The following table gives the band gap, density and formation energy for 9 crystals of space group R3m that contain sulfur. These values come from PBE calculations carried out in VASP 6.6.1.

| crystal | band gap (eV) | density (g/cm³) | formation energy (eV/atom) |
|---|---|---|---|
| MgAlIn3CdS8 | 1.577 | 4.04 | -0.78 |
| Mg3Cd4Se5S2 | 0.895 | 4.24 | -0.90 |
| ZnCd3SeS3 | 1.001 | 4.73 | -0.65 |
| Hg7SeS6 | 0.000 | 7.21 | -0.13 |
| Mg3Hg4Se5S2 | 0.000 | 5.65 | -0.64 |
| Mg4CdS5 | 2.253 | 2.60 | -1.26 |
| Hg5Te4S | 0.000 | 7.37 | -0.13 |
| Mg3Zn4Se5S2 | 1.454 | 3.94 | -0.96 |
| Zn3Cd2TeS4 | 0.000 | 4.65 | -0.60 |

In the series Mg3Zn4Se5S2 -0.96 eV/atom, Mg3Cd4Se5S2 -0.90 eV/atom, Mg3Hg4Se5S2 -0.64 eV/atom, the formation energy rises at each step down the group. Where the density is higher, the formation energy is usually higher too. Mg3Cd4Se5S2 departs from this trend. Its density is higher than that of MgAlIn3CdS8 (4.24 g/cm³ against 4.04 g/cm³), yet its formation energy is lower (-0.90 eV/atom against -0.78 eV/atom). Separating the 3 crystals that contain mercury from the rest gives a mean formation energy of -0.30 eV/atom for this group and -0.86 eV/atom for the remainder.